Here I collect 11 films with (10-10) faces that contain silver and give their surface energy and mean nearest-neighbour distance, each calculated with PET-MAD-S 1.6 using UPET.

| crystal | crystal structure | film | surface energy (J/m²) | mean nearest-neighbour distance (Å) |
|---|---|---|---|---|
| AlAgO2(10-10) | R-3m | 4.2 Å | 2.521 | 1.9038 |
| AgPt(10-10) | R-3m | 6.5 Å | 1.518 | 2.7251 |
| ScAgGe(10-10) | P-62m | 19.7 Å | 1.458 | 2.6917 |
| MgAl2AgAu2(10-10) | P-3m1 | 11.6 Å | 1.222 | 2.6359 |
| Ca3Ag3AsP2(10-10) | P-62m | 6.0 Å | 1.092 | 2.6704 |
| AlAg(10-10) | R-3m | 4.2 Å | 1.027 | 2.6676 |
| Ag(10-10) | hcp | 7.5 Å | 0.956 | 2.8522 |
| LiAg3(10-10) | P6_3/mmc | 9.8 Å | 0.859 | 2.7864 |
| LiAgF2(10-10) | R-3m | 4.3 Å | 0.793 | 1.8953 |
| LiAg(10-10) | NiAs type | 10.2 Å | 0.751 | 2.7071 |
| LiAgCl2(10-10) | R-3m | 8.6 Å | 0.373 | 2.4241 |

Of all the crystals here, Ag(10-10) has the largest mean nearest-neighbour distance (2.8522 Å), while LiAgF2(10-10) has the smallest (1.8953 Å). As far as this table goes, the mean nearest-neighbour distance does not follow the surface energy in any recognisable way.